### Computed mean nearest-neighbour distance and surface energy of films with (100) faces

Below are the mean nearest-neighbour distance and surface energy of 11 films with (100) faces. These were computed, not measured. We used PET-OMat-S as run in UPET.

| crystal | crystal structure | film | mean nearest-neighbour distance (Å) | surface energy (J/m²) |
|---|---|---|---|---|
| LaGeSn(100) | I-4m2 | 6.5 Å | 2.87 | 0.66 |
| CaFeCoP2(100) | I-4m2 | 5.7 Å | 2.32 | 1.49 |
| TiVSi2(100) | Immm | 6.8 Å | 2.52 | 1.71 |
| WSiGe(100) | I4mm | 6.5 Å | 2.59 | 2.20 |
| AuSn2Sb2(100) | Aea2 | 9.9 Å | 2.78 | 0.17 |
| BaAl4(100) | I4/mmm | 4.5 Å | 2.83 | 0.74 |
| HfTiB2(100) | Pmn2_1 | 4.7 Å | 2.06 | 2.78 |
| SnPb2Te2Se(100) | Imm2 | 6.7 Å | 3.03 | 0.42 |
| Al5As4P(100) | Imm2 | 6.0 Å | 2.42 | 0.77 |
| Pb2SeS(100) | Pmmn | 8.6 Å | 2.79 | 0.24 |
| Al3Ag(100) | C2/m | 4.8 Å | 2.82 | 0.63 |

Of all the crystals, SnPb2Te2Se(100) reached the largest mean nearest-neighbour distance: 3.03 Å. HfTiB2(100) had the smallest mean nearest-neighbour distance: 2.06 Å. Surface energy and mean nearest-neighbour distance tended to move in opposite directions. A higher surface energy usually came with a smaller mean nearest-neighbour distance. Compare LaGeSn(100) with AuSn2Sb2(100). The surface energy of LaGeSn(100) was 0.66 J/m², that of AuSn2Sb2(100) was 0.17 J/m². The mean nearest-neighbour distance came to 2.87 Å and 2.78 Å. So the mean nearest-neighbour distance of LaGeSn(100) was larger, against the tendency.